Computed ionisation energy, band gap and electron affinity of single layers

The following data cover 16 single layers. For each, the table gives the ionisation energy, band gap and electron affinity, calculated with PBEsol in GPAW. Before these calculations, the structures had been relaxed with another method, PBE.

| crystal | ionisation energy (eV) | band gap (eV) | electron affinity (eV) |
|---|---|---|---|
| Au2HgSiS4 | 5.3 | 0.93 | 4.4 |
| Sn2SeS3 | 6.5 | 1.17 | 5.4 |
| Sb2Se3 | 5.3 | 0.70 | 4.6 |
| BiSbTe3 | 5.3 | 0.71 | 4.6 |
| MgHgBr4 | 7.0 | 2.11 | 4.9 |
| BiSbSe3 | 5.7 | 0.51 | 5.2 |
| TiSnF8 | 10.4 | 3.85 | 6.5 |
| MnBiSbS4 | 5.4 | 0.51 | 4.9 |
| AsN | 5.1 | 1.83 | 3.3 |
| MnBi2Te4 | 4.8 | 0.66 | 4.2 |
| InBiS3 | 6.4 | 1.66 | 4.8 |
| Bi2S2O | 5.1 | 1.01 | 4.1 |
| Ge2SnSb6Te12 | 4.8 | 0.68 | 4.1 |
| SbN | 4.9 | 1.73 | 3.2 |
| SnBiSbSe4 | 5.4 | 0.52 | 4.9 |
| CuAuBr2O4 | 6.3 | 0.83 | 5.5 |

As a rule, crystals with a higher ionisation energy also have a larger electron affinity, though the tendency is not strict. Compare MgHgBr4 with CuAuBr2O4: the ionisation energy of MgHgBr4 is higher (7.0 eV against 6.3 eV), while its electron affinity is smaller (4.9 eV against 5.5 eV). This runs against the tendency.